## Computed maximum atomic spin moment and maximum gap near the Fermi level of selected bismuth-doped crystals

This file covers 6 bismuth-doped crystals. Their maximum atomic spin moment and maximum gap near the Fermi level are results of calculations with PBE in CP2K 2026.2, not measured values. All calculations start from structures previously relaxed with r2SCAN.

| crystal | crystal structure | defect | max. spin moment of an atom (μB) | max. gap near the Fermi level (eV) |
|---|---|---|---|---|
| Li2TiF6 | P4_2/mnm | Bi-doped, cell of 36 atoms | 0.45 | 2.043 |
| MnAl2O4 | spinel | Bi-doped, cell of 56 atoms | 4.75 | 2.270 |
| HfSiN2O | P2_1 | Bi-doped, cell of 30 atoms | 0.35 | 1.944 |
| KAuS | Cmcm | Bi-doped, cell of 24 atoms | 0.90 | 1.164 |
| SrSnB2O6 | R-3 | Bi-doped, cell of 40 atoms | 0.30 | 2.575 |
| WMoSe2S2 | – | Bi-doped, sheet, cell of 36 atoms | 0.28 | 1.180 |

In this table, the maximum gap near the Fermi level and the maximum atomic spin moment show no clear relation. The mean maximum gap near the Fermi level is 2.263 eV for the 3 crystals that contain oxygen and 1.462 eV for the rest of the table.